**Density of states near the Fermi level and density across a set of crystals of space group Immm**

The table below lists the calculated density of states near the Fermi level and density of 14 crystals of space group Immm, obtained with PBEsol in VASP. Only the mean atomic mass is not computed here. It is fixed by the formula of each crystal.

```
crystal,mean atomic mass (u),DOS within 0.2 eV of the Fermi level (states/eV per atom),density (g/cm³)
Hf3GaN2,105.53,0.281,12.56
In2Cu,97.73,0.311,8.15
Sc3RhC4,35.73,0.348,5.23
Cu4Pt,89.85,0.361,12.23
Zn2HgSe3,94.71,0.382,7.87
Ti2NbN3,38.44,0.406,6.57
Ba2Bi3,180.32,0.446,7.92
TiNbSi2,49.24,0.487,5.51
BaGdSi4,67.82,0.508,5.18
Nb2VN3,46.46,0.603,7.80
Cr3B4,28.46,0.648,6.08
Fe2Pd,72.70,0.930,9.53
CoIr2,147.79,1.132,19.14
Pd3Ir2,140.74,1.357,16.37
```

Looking down the table, the crystals with a higher density mostly show a higher mean atomic mass as well. Still, there are departures from the trend, such as Hf3GaN2 and Ba2Bi3. Here Hf3GaN2 has the higher density, at 12.56 g/cm³ against 7.92 g/cm³, while its mean atomic mass is lower, at 105.53 u against 180.32 u. Ba2Bi3 is the less dense of the two even though its atoms are heavier. The reason is that they take up more room, with a volume per atom of 37.83 Å³ against 13.95 Å³ for Hf3GaN2. Since density is mean atomic mass divided by volume per atom, the extra room more than offsets the heavier atoms. Likewise, the density of Ti2NbN3 (6.57 g/cm³) is higher than that of BaGdSi4 (5.18 g/cm³), even though the mean atomic mass of Ti2NbN3 is lower: 38.44 u against 67.82 u. Although the atoms of BaGdSi4 are heavier than those of Ti2NbN3, BaGdSi4 is less dense. Its volume per atom of 21.75 Å³, compared with 9.72 Å³ for Ti2NbN3, explains this fully, because density is mean atomic mass over volume per atom. The highest density in the table belongs to CoIr2 (19.14 g/cm³), and the lowest to BaGdSi4 (5.18 g/cm³).